This report covers 6 elemental crystals. For each of them I calculated the elastic constant C12, elastic constant C13 and density of states near the Fermi level with r2SCAN in GPAW, and the table gives the values.

```
crystal	structure	C12 (GPa)	C13 (GPa)	DOS within 0.2 eV of the Fermi level (states/eV per atom)
Cu	hcp	143.1	100	0.310
Ta	P6/mmm	173.0	79	0.986
Al	P6_3/mmc	67.0	63	0.365
Cd	R-3m	52.2	48	0.327
Pb	hcp	41.0	33	0.539
Tl	hcp	30.4	27	0.426
```

Of the crystals in the table, Ta has the highest elastic constant C12 (173.0 GPa) and Tl the lowest elastic constant C12 (30.4 GPa). I see a general tendency for a higher elastic constant C12 to go with a higher elastic constant C13. The trend fails for Ta and Cu. Ta leads in elastic constant C12, 173.0 GPa to 143.1 GPa, and yet its elastic constant C13 of 79 GPa is lower than the 100 GPa of Cu.